# A computational survey of transverse speed of sound and lattice parameter a in crystals of space group P3m1 that contain arsenic

Here I report calculated transverse speed of sound and lattice parameter a for 12 crystals of space group P3m1 that contain arsenic. All values come from PBEsol calculations carried out in the unnamed code.

```
crystal       transverse speed of sound (km/s)  a (Å)
Ga4In2Sb3As3                               2.3   4.27
AlGaBiAs                                   2.1   4.23
Ga2InSbAs2                                 2.3   4.20
Al2GaBiAs2                                 2.4   4.16
AlGaInAs3                                  2.7   4.10
Al6As5P                                    3.3   3.98
In3AsPN                                    2.2   3.98
Ga3As2P                                    3.1   3.95
AlGa5As2P4                                 3.3   3.89
Ga2SbAsN2                                  2.4   3.79
Ga3AsPN                                    3.0   3.68
GaB3As4                                    3.8   3.49
```

In terms of lattice parameter a, Ga4In2Sb3As3 (4.27 Å) and GaB3As4 (3.49 Å) mark the two ends of the set. A larger lattice parameter a mostly goes along with a lower transverse speed of sound in this set.

Compare Al6As5P and Ga2SbAsN2. The lattice parameter a of Al6As5P is larger (3.98 Å against 3.79 Å), but its transverse speed of sound is higher (3.3 km/s against 2.4 km/s), contrary to the tendency. Likewise, the lattice parameter a of Al2GaBiAs2 (4.16 Å) is larger than that of In3AsPN (3.98 Å), while the transverse speed of sound of Al2GaBiAs2 (2.4 km/s) is higher than that of In3AsPN (2.2 km/s). Among the crystals, 4 contain indium. Their mean lattice parameter a is 4.14 Å, compared with 3.90 Å for the others.